The table below collects the volume per atom, elastic constant C33 and shear modulus for 9 crystals that contain carbon, computed with PET-OMat-S in UPET 0.3.1. Unlike the other columns, the mean atomic mass follows from the formula alone.

| crystal | structure | volume per atom (Å³) | mean atomic mass (u) | C33 (GPa) | shear modulus (GPa) |
|---|---|---|---|---|---|
| Mn2GaFeC | P4/mmm | 10.90 | 49 | 313.48 | 80.78 |
| Si7Ge2C | R3m | 18.91 | 35 | 201.71 | 54.59 |
| MgSnTeC | R3m | 23.47 | 71 | 125.58 | 24.63 |
| Ta2WCN2 | P-6m2 | 10.93 | 98 | 663.92 | 192.46 |
| TaSiC2 | P-6m2 | 12.05 | 58 | 309.12 | 42.42 |
| NbRu4MoC6 | P-6m2 | 10.16 | 55 | 733.07 | 124.66 |
| VSiC2 | R3m | 11.07 | 26 | 380.15 | 84.18 |
| ScReC2 | P6_3/mmc | 10.85 | 64 | 481.81 | 167.97 |
| LuFe2B2C | I4/mmm | 10.76 | 53 | 380.89 | 83.18 |

Nothing in the table has an elastic constant C33 above that of NbRu4MoC6, 733.07 GPa, or below that of MgSnTeC, 125.58 GPa. On the whole, shear modulus and elastic constant C33 go up together, in the sense that crystals whose shear modulus is higher mostly have a higher elastic constant C33. Not every pair fits. With 54.59 GPa, Si7Ge2C has a higher shear modulus than TaSiC2 (42.42 GPa), and still its elastic constant C33 of 201.71 GPa is lower than that of TaSiC2, 309.12 GPa.